## Results for crystals of space group P3_121: formation energy, lattice parameter a, band gap and density

Listed below are 8 crystals of space group P3_121 together with their formation energy, lattice parameter a, band gap and density, as calculated with r2SCAN using GPAW 26.7.0.

| crystal | formation energy (eV/atom) | a (Å) | band gap (eV) | density (g/cm³) |
|---|---|---|---|---|
| CdF2 | -2.2828 | 5.27 | 2.92 | 6.5 |
| B2Se3 | -0.0424 | 5.82 | 2.00 | 3.9 |
| SiO2 | -2.9352 | 4.92 | 6.60 | 2.6 |
| AlPO4 | -2.7866 | 4.94 | 6.52 | 2.6 |
| B2O3 | -2.5356 | 4.34 | 7.36 | 2.5 |
| BeF2 | -3.4533 | 4.73 | 9.28 | 2.3 |
| TiO2 | -3.1608 | 5.71 | 3.92 | 2.2 |
| B2S3 | -0.3915 | 5.47 | 2.47 | 2.1 |

In general, a larger lattice parameter a goes with a smaller band gap, although the trend is not strict. The comparison of BeF2 with B2O3 departs from the trend: the lattice parameter a is 4.73 Å for BeF2 and 4.34 Å for B2O3, but the band gap is 9.28 eV and 7.36 eV, so BeF2 has the larger value. The largest lattice parameter a in the table belongs to B2Se3 (5.82 Å), the smallest to B2O3 (4.34 Å).